Calculated density and volume per atom for crystals of space group Cmcm

For 8 crystals of space group Cmcm, density and volume per atom were calculated with PW91 using SIESTA. The results are tabulated below.

```
crystal   density (g/cm³)  volume per atom (Å³)
ZrNi                 7.44                 16.73
ZrGe2                6.98                 18.75
SrLaNiO4             6.29                 13.17
LiTaO3               5.42                 14.45
KTaO3                4.38                 20.34
Li2In                3.76                 18.93
BaSi6                3.55                 20.45
Li2Mg                1.03                 20.55
```

A higher density generally goes with a smaller volume per atom in this set. Against this tendency, ZrNi has a higher density than SrLaNiO4 (7.44 g/cm³ against 6.29 g/cm³) and still a larger volume per atom (16.73 Å³ against 13.17 Å³). ZrNi takes up more volume per atom than SrLaNiO4, yet its mean atomic mass of 75.0 u, against 49.9 u, outweighs this and makes it the denser crystal. A further deviation concerns ZrGe2 and LiTaO3. Although ZrGe2 has the higher density (6.98 g/cm³, compared with 5.42 g/cm³ for LiTaO3), its volume per atom is larger, at 18.75 Å³ compared with 14.45 Å³ for LiTaO3. ZrGe2 is denser than LiTaO3 because its mean atomic mass, 78.8 u, exceeds that of LiTaO3, 47.2 u, by enough to offset its larger volume per atom. Of the crystals listed, 3 contain oxygen. Their mean volume per atom is 15.99 Å³, compared with 19.08 Å³ for the others. The volume per atom is largest for Li2Mg, at 20.55 Å³, and smallest for SrLaNiO4, at 13.17 Å³.